**Calculated formation energy and band gap for crystals that contain bromine**

We calculated the formation energy and band gap of 11 crystals that contain bromine with r2SCAN, using GPAW, and list them in the table. Unlike the other columns, the mean atomic mass is not calculated but taken from the chemical formula.

<table>
<tr><th>crystal</th><th>structure</th><th>formation energy (eV/atom)</th><th>mean atomic mass (u)</th><th>band gap (eV)</th></tr>
<tr><td>CsAsBr4</td><td>Cmmm</td><td>-1.02</td><td>88</td><td>1.892</td></tr>
<tr><td>Na2TaBr6</td><td>Fm-3m</td><td>-1.36</td><td>78</td><td>0.000</td></tr>
<tr><td>Cd2AsBr</td><td>P-6m2</td><td>-0.37</td><td>95</td><td>0.000</td></tr>
<tr><td>Cs3SbBr6</td><td>Fm-3m</td><td>-1.60</td><td>100</td><td>3.165</td></tr>
<tr><td>Cs2Pb2Br5Cl</td><td>I4/mmm</td><td>-1.63</td><td>112</td><td>2.006</td></tr>
<tr><td>Cs2AgAuBr6</td><td>I4/mmm</td><td>-1.20</td><td>105</td><td>0.597</td></tr>
<tr><td>GaBi3Br3</td><td>Pm-3m</td><td>-0.24</td><td>134</td><td>0.000</td></tr>
<tr><td>CsBr</td><td>P6_3/mmc</td><td>-2.06</td><td>106</td><td>4.674</td></tr>
<tr><td>Cs2HfI3Br3</td><td>R3m</td><td>-1.84</td><td>118</td><td>2.775</td></tr>
<tr><td>Ga4Br7</td><td>R-3m</td><td>-0.87</td><td>76</td><td>2.377</td></tr>
<tr><td>Ag2SnBr6</td><td>Fm-3m</td><td>-0.49</td><td>90</td><td>1.134</td></tr>
</table>

The mean band gap is 2.518 eV for the 6 crystals that contain caesium and 0.702 eV for those that do not. Crystals with a higher formation energy tend to have a smaller band gap. One exception is Ga4Br7, which has a higher formation energy than Na2TaBr6 (-0.87 eV/atom against -1.36 eV/atom) but a larger band gap (2.377 eV against 0.000 eV).